Crystals of space group P3m1 that contain nitrogen: minimum direct gaps

Here are minimum direct gaps for 6 crystals of space group P3m1 that contain nitrogen. The calculations used r2SCAN+SOC and were carried out in VASP 6.6.1. Geometries were taken from a PBEsol relaxation done beforehand. Mean atomic masses were not calculated by the method. They are taken from the formula.

| crystal | minimum direct gap (eV) | mean atomic mass (u) |
|---|---|---|
| ScInN2 | 1.86 | 46.95 |
| ScGaN2 | 2.75 | 35.67 |
| Al2InN3 | 1.61 | 35.13 |
| Al2GaN3 | 3.51 | 27.62 |
| ScAlN2 | 3.71 | 24.99 |
| ScAl2N3 | 3.54 | 23.49 |

The mean atomic masses mostly run against the minimum direct gaps. A crystal with a larger minimum direct gap usually has a lower mean atomic mass. Compare ScInN2 with Al2InN3. The minimum direct gap of ScInN2, 1.86 eV, is larger than the 1.61 eV of Al2InN3. The mean atomic mass of ScInN2, 46.95 u, is higher than the 35.13 u of Al2InN3. This goes against the tendency. The series ScAlN2 3.71 eV, ScGaN2 2.75 eV, ScInN2 1.86 eV replaces one element by the next one down its group. Each step lowers the minimum direct gap. The minimum direct gap ranges from 1.61 eV for Al2InN3 to 3.71 eV for ScAlN2.